Crystals of space group Imm2, volume per atom, formation energy and density

The volume per atom, formation energy and density in this table come from MACE-MPA-0 calculations in MACE and cover 12 crystals of space group Imm2. I took the mean atomic mass straight from the formula, not from the calculations.

```
crystal	mean atomic mass (u)	volume per atom (Å³)	formation energy (eV/atom)	density (g/cm³)
Zn2BeSeS2	47.14	19.24	-0.832	4.1
AlGa2As3	65.20	23.55	-0.398	4.6
Al3In2Sb4As	87.25	30.85	-0.172	4.7
AlIn2As3	80.23	27.37	-0.314	4.9
Zn2CrTe3	94.26	30.64	-0.271	5.1
Mg2Cd3O5	46.58	14.92	-1.766	5.2
Na2Bi2SO3	68.00	20.12	-1.239	5.6
Cu2GeTe3	97.09	27.75	-0.122	5.8
HfTaNb2Si8	64.16	15.16	-0.450	7.0
RbDyPdO3	67.06	15.30	-1.883	7.3
WMo3C4	64.97	10.28	-0.094	10.5
Ta2AsP	116.95	16.51	-0.680	11.8
```

Crystals with a higher mean atomic mass mostly have a larger volume per atom as well, though not in every case. One exception is Ta2AsP: its mean atomic mass is higher than that of AlIn2As3 (116.95 u against 80.23 u), yet its volume per atom is smaller (16.51 Å³ against 27.37 Å³). Cu2GeTe3 and Al3In2Sb4As likewise do not fit. Of the two, Cu2GeTe3 has the higher mean atomic mass, 97.09 u as opposed to 87.25 u, yet I get a volume per atom of 27.75 Å³ for Cu2GeTe3, which is smaller than the 30.85 Å³ of Al3In2Sb4As. AlGa2As3 and WMo3C4 are close in mean atomic mass, at 65.20 u and 64.97 u, yet their volumes per atom are 23.55 Å³ and 10.28 Å³.